Here you find 10 crystals that contain sulfur, each with its effective electron mass and density. These numbers come from optB88-vdW calculations run in CP2K 2026.2.

\begin{tabular}{lrrr}
\hline
crystal & structure & electron mass (mₑ) & density (g/cm³) \\
\hline
Cs2PdPt2S4 & C2/m & 1.6 & 6.084 \\
CuBiSCl2 & Cmcm & 0.4 & 5.552 \\
ZrHf2S6 & P-3m1 & 0.6 & 5.358 \\
Nb2Pd3S8 & Pbam & 0.6 & 4.768 \\
Zr2PtSnS8 & C2/m & 0.6 & 4.718 \\
Sn2SeS3 & P3m1 & 0.4 & 4.649 \\
La2CdS4 & spinel & 0.2 & 4.189 \\
Y2CdS4 & spinel & 0.2 & 3.882 \\
Sc2CdS4 & spinel & 0.2 & 3.481 \\
Al2SeS & P6\_3mc & 0.5 & 2.888 \\
\hline
\end{tabular}

Crystals with a larger effective electron mass mostly have a higher density as well. Zr2PtSnS8 and CuBiSCl2 go against this tendency. With an effective electron mass of 0.6 mₑ, Zr2PtSnS8 is above CuBiSCl2 (0.4 mₑ), while the density of Zr2PtSnS8, 4.718 g/cm³, is lower than that of CuBiSCl2, 5.552 g/cm³. The mean density is 3.851 g/cm³ for the 3 crystals that contain cadmium and 4.860 g/cm³ for all others. Of all crystals here, Al2SeS comes out with the lowest density, 2.888 g/cm³. At the other end is Cs2PdPt2S4, with 6.084 g/cm³.